SIESTA was used to calculate the band gap and ionisation energy of 14 films that contain zinc with LDA, and the results were entered in the table. Before these calculations, all structures had been relaxed using PBEsol.

| crystal | crystal structure | film | band gap (eV) | ionisation energy (eV) |
|---|---|---|---|---|
| ZnWO4(001) | P2/c | 7.4 Å | 2.0 | 7.697 |
| TiZnO3(0001) | R-3 | 9.2 Å | 3.2 | 6.670 |
| HfZn2SnO6(010) | P2_1/c | 5.4 Å | 1.7 | 6.377 |
| Zn3BeSeS3(11-20) | R3m | 3.8 Å | 3.5 | 6.357 |
| Zn3SeS2(11-20) | R3m | 7.7 Å | 2.7 | 6.120 |
| Zn2SeS(11-20) | R3m | 3.9 Å | 3.1 | 6.074 |
| Zn2Cd3Se2S3(11-20) | R3m | 6.1 Å | 2.0 | 6.053 |
| ZnHgS2(11-20) | P3m1 | 7.9 Å | 1.8 | 5.924 |
| Mg2Zn3CdO6(10-10) | P31m | 9.9 Å | 1.7 | 5.844 |
| MgZn2CdO4(11-20) | P3m1 | 8.3 Å | 1.2 | 5.732 |
| Zn2TeS(11-20) | R3m | 6.1 Å | 1.8 | 5.709 |
| Zn4TeSe2S(11-20) | P3m1 | 10.0 Å | 1.8 | 5.603 |
| ZnTe(10-10) | P6_3mc | 11.1 Å | 1.4 | 5.325 |
| MgZnO2(100) | Pmmn | 6.0 Å | 1.0 | 4.894 |

Crystals with a larger band gap tended to have a higher ionisation energy as well. Compared with HfZn2SnO6(010), Zn2Cd3Se2S3(11-20) had a larger band gap, 2.0 eV against 1.7 eV, but a lower ionisation energy, 6.053 eV against 6.377 eV, contrary to the tendency. No crystal in the table exceeded Zn3BeSeS3(11-20) in band gap, which came to 3.5 eV, and none fell below MgZnO2(100), at 1.0 eV. A mean band gap of 1.3 eV was found for the 3 crystals that contain magnesium, compared with 2.3 eV for the remainder.